# Density and mean nearest-neighbour distance calculated for crystals that contain arsenic

The table lists the density and mean nearest-neighbour distance of 9 crystals that contain arsenic, as calculated with PET-OMAD-S in UPET 0.3.1.

| crystal | structure | density (g/cm³) | mean nearest-neighbour distance (Å) |
|---|---|---|---|
| Mg3SbAs | C2/m | 3.822 | 2.716 |
| Al4GaAs5 | Cm | 4.009 | 2.457 |
| Mg3Sb2As4 | P-43m | 4.113 | 2.721 |
| Al3In3Sb5As | Pm | 5.026 | 2.653 |
| B3SbAsP | Cm | 5.107 | 2.021 |
| AlGa3AsN3 | P3m1 | 5.396 | 1.991 |
| In3B3AsN5 | P3m1 | 6.040 | 1.834 |
| ZrAs | rock salt | 6.993 | 2.702 |
| BaPtAs | P6_3/mmc | 8.858 | 2.802 |

For these crystals, the density cannot be judged from the mean nearest-neighbour distance, as no clear trend is seen. The mean density amounts to 4.517 g/cm³ among the 4 crystals that contain antimony and to 6.259 g/cm³ among the rest.

Whether each of these crystals can actually be made is not shown by such calculations, and some are known only on paper.